**Crystals that contain titanium: volume per atom and minimum direct gap from calculations**

For 12 crystals that contain titanium we calculated the volume per atom and minimum direct gap with PBE+U in SIESTA, and the table collects the results. The column with the mean atomic mass needs no calculation at all. You can read it off the formula.

\begin{tabular}{lrrr}
\hline
crystal & volume per atom (Å³) & mean atomic mass (u) & minimum direct gap (eV) \\
\hline
HfTiPb2O6 (R3m) & 13.69 & 74 & 2.716 \\
Ti2SnPb3O9 (P4/mmm) & 13.23 & 65 & 2.135 \\
ZrTiPb2O6 (P4mm) & 14.17 & 65 & 2.793 \\
ZrHf2TiO8 (I-4) & 11.26 & 52 & 3.693 \\
Ba3Ti2SnO9 (P4/mmm) & 13.75 & 51 & 1.980 \\
Sr2TiSnO6 (I4/m) & 13.16 & 44 & 2.595 \\
TiGe2S2O4 (P1) & 18.23 & 36 & 2.336 \\
Ti2SnO6 (C222) & 21.73 & 34 & 3.277 \\
ZrTiO4 (P2/c) & 13.31 & 34 & 2.907 \\
SrCaTi2O6 (Pmm2) & 12.15 & 32 & 2.455 \\
TiO2 (P3\_221) & 20.65 & 27 & 3.606 \\
TiSiO4 (Cmcm) & 11.31 & 23 & 2.134 \\
\hline
\end{tabular}

If you look for a relation between the minimum direct gap and the volume per atom here, you won't find a clear one.